This table covers 13 single layers. Their mean nearest-neighbour distance, minimum direct gap and electron affinity were obtained from calculations with PBEsol in GPAW.

| crystal | mean nearest-neighbour distance (Å) | minimum direct gap (eV) | electron affinity (eV) |
|---|---|---|---|
| ZnI2 | 2.613 | 2.89 | 3.204 |
| WSe2 | 2.524 | 1.69 | 3.470 |
| WMoTeSe3 | 2.549 | 1.36 | 3.648 |
| CuBr | 2.453 | 1.65 | 3.651 |
| CdPbBr4 | 2.818 | 3.41 | 3.735 |
| NbSeSBr2 | 2.442 | 1.45 | 3.794 |
| GeIBr | 2.860 | 2.70 | 4.029 |
| AlBSb2 | 2.247 | 1.03 | 4.138 |
| HgPSe2S | 2.207 | 1.49 | 4.345 |
| B2SbN | 1.647 | 0.19 | 4.439 |
| HfS3 | 2.336 | 1.03 | 4.935 |
| Sc2Se2S | 2.604 | 1.78 | 5.176 |
| CdGeBr6 | 2.527 | 1.56 | 5.357 |

Of all entries, the largest mean nearest-neighbour distance belongs to GeIBr (2.860 Å) and the smallest mean nearest-neighbour distance to B2SbN (1.647 Å). The minimum direct gap and the mean nearest-neighbour distance tend to rise together in this table. One departure from the trend concerns CuBr and WMoTeSe3. The minimum direct gap is 1.65 eV for CuBr and 1.36 eV for WMoTeSe3, while the mean nearest-neighbour distance is 2.453 Å and 2.549 Å respectively, so the mean nearest-neighbour distance of CuBr is smaller. Likewise, HgPSe2S and HfS3 do not follow the pattern. With 1.49 eV, HgPSe2S has the larger minimum direct gap of the two, compared with 1.03 eV for HfS3, yet the mean nearest-neighbour distance of HgPSe2S (2.207 Å) is smaller than that of HfS3 (2.336 Å).